GPAW 26.7.0 was used to calculate the band gaps of 10 crystals that contain oxygen with r2SCAN, and the results were entered in the table. The crystal structures had been relaxed beforehand with LDA. The mean atomic mass listed for each crystal followed from its formula and was not computed.

| crystal | band gap (eV) | mean atomic mass (u) |
|---|---|---|
| SrWSeO2 (P4/mmm) | 0.000 | 76.49 |
| VRuO4 (Cmmm) | 0.000 | 36.00 |
| Re2MoO9 (P4/mmm) | 0.000 | 51.03 |
| Sc2TiGeO6 (R3) | 1.875 | 30.64 |
| Al2CoO4 (spinel) | 2.160 | 25.27 |
| AlCuO2 (P6_3/mmc) | 2.435 | 30.63 |
| LuGaIn2O6 (R3) | 2.806 | 57.03 |
| Sc2AlInO6 (R3) | 4.447 | 32.77 |
| ZrHfO4 (I-4m2) | 4.721 | 55.62 |
| LuYO3 (P3m1) | 4.791 | 62.37 |

No clear relation between the band gap and the mean atomic mass appeared in this table.

The calculations did not settle whether each of these crystals can be made. Some of them exist only on paper.